## Calculated density of states near the Fermi level, distance to the site's neighbours and change in volume per atom of point defects in crystals that contain rhodium

VASP 6.6.1 was used with PBEsol to calculate the density of states near the Fermi level, distance to the site's neighbours and change in volume per atom of 7 point defects in crystals that contain rhodium. The table gives the results.

```
crystal,crystal structure,defect,DOS within 0.4 eV of the Fermi level (states/eV per atom),mean distance to neighbours (Å),change in volume (%)
AlCo2Rh,Pmmm,25% Ag,1.3,2.61,1.8
Co7Rh3,P3m1,4.76% Fe,1.2,2.51,0.3
Co2Rh,P3m1,8.33% Ni,1.2,2.58,-0.7
RhRu7,P-6m2,14.3% Mn,0.9,2.59,-2.5
Rh3Te2,Cmcm,12.5% Br,0.7,2.66,-0.3
LiAl2Rh,Heusler,"Cd-doped, cell of 32 atoms",0.4,2.66,1.5
Al3Rh,Cu3Au type,"Ga-doped, cell of 32 atoms",0.3,2.72,0.0
```

Crystals with a higher density of states near the Fermi level mostly have a smaller distance to the site's neighbours. AlCo2Rh with 25% Ag and Co7Rh3 with 4.76% Fe break the tendency. With 1.3 states/eV per atom, the density of states near the Fermi level of AlCo2Rh with 25% Ag is higher than the 1.2 states/eV per atom of Co7Rh3 with 4.76% Fe. Its distance to the site's neighbours, 2.61 Å, is larger than the 2.51 Å of Co7Rh3 with 4.76% Fe. The distance to the site's neighbours is largest for Ga-doped Al3Rh and smallest for Co7Rh3 with 4.76% Fe. The values are 2.72 Å and 2.51 Å. The crystals that contain cobalt number 3. They have a mean distance to the site's neighbours of 2.57 Å. For the rest it is 2.66 Å.